Films that contain selenium: calculated surface energy and minimum direct gap

The table below gives surface energy and minimum direct gap for 18 films that contain selenium. All values were obtained from PBEsol calculations carried out in GPAW.

| crystal | crystal structure | film | surface energy (J/m²) | minimum direct gap (eV) |
|---|---|---|---|---|
| Sn3Se2S(10-10) | P-3m1 | 10.8 Å | 0.385 | 0.20 |
| Na2CdSnSe4(010) | C2/m | 9.9 Å | 0.393 | 0.50 |
| SnSeS(110) | I4_1md | 10.6 Å | 0.343 | 0.52 |
| MgCdSe2(11-20) | R-3m | 7.9 Å | 0.614 | 0.57 |
| Ge4Sn2Te3Se3(010) | Cm | 6.3 Å | 0.411 | 0.75 |
| Pb3SeS2(010) | Immm | 12.0 Å | 0.211 | 0.98 |
| Pb2SeS(11-20) | P3m1 | 8.4 Å | 0.333 | 0.99 |
| AlInTl2Se4(100) | I-42m | 8.0 Å | 0.187 | 1.09 |
| Bi2Se3(100) | Pnma | 5.8 Å | 0.143 | 1.17 |
| Ga2HgSe2(010) | C2/m | 3.7 Å | 0.419 | 1.43 |
| RbBSe3(001) | P2_1/c | 11.9 Å | 0.336 | 1.56 |
| CdPbSeS(11-20) | R3m | 8.2 Å | 0.380 | 1.59 |
| BeCd4Te3Se2(010) | Cm | 6.5 Å | 0.329 | 1.66 |
| Cd3TeSe2(11-20) | P3m1 | 4.4 Å | 0.254 | 1.90 |
| K4TeSe(11-20) | R-3m | 5.6 Å | 0.215 | 1.94 |
| Mg3TeSeS(100) | Imm2 | 8.5 Å | 0.448 | 2.15 |
| MgSe(110) | zinc blende | 10.5 Å | 0.508 | 2.71 |
| Li2Ga2Se3S(010) | Cm | 3.9 Å | 0.216 | 2.80 |

Within this table, the minimum direct gap and the surface energy show no clear relation. The surface energy ranges from 0.143 J/m² for Bi2Se3(100) to 0.614 J/m² for MgCdSe2(11-20).